## Elastic constant C44, density and elastic constant C12 computed for crystals that contain iron

Below are elastic constant C44, density and elastic constant C12 of 10 crystals that contain iron. All values were calculated with MACE-MPA-0 using MACE.

```
crystal             C44 (GPa)  density (g/cm³)  C12 (GPa)
CdFe4P4S (I4/mmm)       15.80            4.549          9
FeBiSO2 (P4mm)          23.25            6.507         92
Mn2FeNi (P4/mmm)       130.44            7.752         99
FeCo2S4 (spinel)        55.49            5.002         99
Fe5Co3Pt2 (P4/mmm)     119.73           11.107        116
Fe2Ni2Pt (R-3m)         62.41           11.076        132
GaFe3 (Cu3Au type)      96.29            8.033        132
InFeCo2 (Heusler)      110.04            8.962        149
MnFe7 (P-6m2)           71.65            9.098        188
FeCoNi2 (F-43m)        156.05            8.507        200
```

The density ranges from 4.549 g/cm³ for CdFe4P4S to 11.107 g/cm³ for Fe5Co3Pt2. The density and the elastic constant C12 tend to increase together across the table. Compare Fe5Co3Pt2 with FeCoNi2: density 11.107 g/cm³ and 8.507 g/cm³, elastic constant C12 116 GPa and 200 GPa. Here the higher density comes with the lower elastic constant C12.